The table lists the Fermi velocity, maximum zone-centre phonon frequency without LO shift and density of 6 crystals of space group P-4m2, calculated with PBEsol in VASP 6.6.1.

\begin{tabular}{lrrr}
\hline
crystal & mean Fermi velocity (×10⁵ m/s) & max. phonon at Γ, no LO shift (cm⁻¹) & density (g/cm³) \\
\hline
TaSnC2 & 5.182 & 642 & 8.895 \\
Sn2NCl & 4.187 & 437 & 5.660 \\
Cu2NF & 3.583 & 675 & 5.801 \\
NbGe2Sn & 3.527 & 271 & 5.508 \\
WSiGe2 & 3.056 & 321 & 6.770 \\
Mn2TeSe & 2.327 & 212 & 4.831 \\
\hline
\end{tabular}

TaSnC2 has the highest density (8.895 g/cm³) and Mn2TeSe the lowest (4.831 g/cm³). Crystals with a higher density mostly also have a higher maximum zone-centre phonon frequency without LO shift. This does not hold for TaSnC2 and Cu2NF: TaSnC2 has the higher density of the two, 8.895 g/cm³ compared with 5.801 g/cm³, while its maximum zone-centre phonon frequency without LO shift of 642 cm⁻¹ is lower than the 675 cm⁻¹ of Cu2NF.